Point defects in crystals that contain chlorine: calculated maximum gap near the Fermi level and maximum atomic spin moment

In the table below are the maximum gap near the Fermi level and maximum atomic spin moment of 7 point defects in crystals that contain chlorine. These values were not taken from elsewhere but calculated by us with LDA in SIESTA 5.4.2. All calculations start from structures that had previously been relaxed with PBE+D3(BJ).

```
crystal    crystal structure                             defect  max. gap near the Fermi level (eV)  max. spin moment of an atom (μB)
Mg3Cl5F                 P3m1  Cl interstitial, cell of 37 atoms                                3.48                             0.488
HfNCl                   R-3m       Hf vacancy, cell of 23 atoms                                2.12                             0.388
MgCl2              CdI2 type         Ag-doped, cell of 27 atoms                                4.31                             0.319
HfTiCl8                   P2          V-doped, cell of 40 atoms                                1.38                             1.035
CaMgCl4                 C2/m         Se-doped, cell of 36 atoms                                3.36                             0.702
ZrHfN2Cl2                R3m  Zr interstitial, cell of 25 atoms                                1.80                             1.216
HfCl4                   P2/c         Se-doped, cell of 30 atoms                                2.44                             0.722
```

The maximum atomic spin moment ranges from 0.319 μB for Ag-doped MgCl2 up to 1.216 μB for the Zr interstitial in ZrHfN2Cl2. In most cases, the crystals whose maximum gap near the Fermi level is larger are those whose maximum atomic spin moment is smaller. This tendency does not hold everywhere. Se-doped CaMgCl4 has a larger maximum gap near the Fermi level than the Hf vacancy in HfNCl (3.36 eV against 2.12 eV), yet its maximum atomic spin moment of 0.702 μB is larger than the 0.388 μB of the Hf vacancy in HfNCl. The mean maximum atomic spin moment of the 3 crystals that contain magnesium is 0.503 μB. The crystals that remain have a mean maximum atomic spin moment of 0.840 μB.